# Point defects in crystals that contain oxygen: calculated change in volume per atom and distance to the site's neighbours

Calculated values of the change in volume per atom and distance to the site's neighbours are reported here for 12 point defects in crystals that contain oxygen. All calculations were carried out in MACE 0.3.16 at the MACE-MPA-0 level.

| crystal | crystal structure | defect | change in volume (%) | mean distance to neighbours (Å) |
|---|---|---|---|---|
| SiGeO4 | C2 | Sb-doped, cell of 36 atoms | 2.16 | 2.0026 |
| Ba4Nb2O9 | P6_3/m | Hf-doped, cell of 30 atoms | 0.18 | 2.0043 |
| YCuO2 | R-3m | Cd-doped, cell of 28 atoms | 0.06 | 2.0503 |
| AlBiO3 | R3c | 12.5% Hf | -1.46 | 2.1797 |
| Sr4PtO6 | R-3c | Fe-doped, cell of 44 atoms | -0.01 | 2.1025 |
| WO3 | P4/nmm | 25% Hf | 4.44 | 2.0360 |
| SiGe3O8 | Cmmm | Al-doped, cell of 24 atoms | -0.93 | 1.9045 |
| PbTiO3 | P4mm | 16.7% Ag | -2.12 | 2.6907 |
| MgSiO3 | C2/c | Au-doped, cell of 40 atoms | 5.08 | 2.3663 |
| MgZnO2 | P3m1 | 16.7% N, +0.8% biaxial strain in the (0001) plane | 0.79 | 2.0219 |
| Ta2O5 | Cmmm | Sn-doped, cell of 28 atoms | 1.14 | 2.0709 |
| TiO2 | I4_1/amd | 5% H | 0.46 | 2.0338 |

Across these crystals, the distance to the site's neighbours gives no clear indication of the change in volume per atom.